## Films that contain silicon and their mean nearest-neighbour distance and surface energy

Here we look at 9 films that contain silicon. For each one, MACE-MPA-0+D3(BJ) calculations in MACE 0.3.16 gave the mean nearest-neighbour distance and surface energy shown in the table.

\begin{tabular}{lrrrr}
\hline
crystal & crystal structure & film & mean nearest-neighbour distance (Å) & surface energy (J/m²) \\
\hline
ZrPtSi(001) & Pnma & 11.3 Å & 2.5530 & 2.81 \\
Ti2Pt2SiGe(11-20) & R3m & 8.3 Å & 2.5110 & 2.29 \\
TiNiSi(110) & half-Heusler & 9.9 Å & 2.3305 & 2.69 \\
CoSi(001) & P2\_13 & 8.8 Å & 2.2876 & 2.84 \\
SiGe2Sn3C6(010) & Cm & 5.1 Å & 1.8631 & 1.54 \\
SiPbO4(100) & Pmn2\_1 & 6.0 Å & 1.8239 & 0.37 \\
ZnSiO3(11-20) & R3m & 7.8 Å & 1.7523 & 0.14 \\
Lu2Si2O7(110) & C2/m & 15.9 Å & 1.7329 & 1.31 \\
SnSiO4(110) & C222\_1 & 5.1 Å & 1.7182 & 0.43 \\
\hline
\end{tabular}

The mean nearest-neighbour distance ranges from 1.7182 Å for SnSiO4(110) up to 2.5530 Å for ZrPtSi(001). As a rule, the higher the surface energy, the larger the mean nearest-neighbour distance, though not without exceptions. Ti2Pt2SiGe(11-20) and CoSi(001) break the rule: CoSi(001) has a higher surface energy (2.84 J/m² against 2.29 J/m²) and still a smaller mean nearest-neighbour distance (2.2876 Å against 2.5110 Å). Lu2Si2O7(110) and SiPbO4(100) also break the trend. Of the two, Lu2Si2O7(110) has the higher surface energy, 1.31 J/m² compared with 0.37 J/m², yet its mean nearest-neighbour distance, 1.7329 Å, is smaller than that of SiPbO4(100), 1.8239 Å.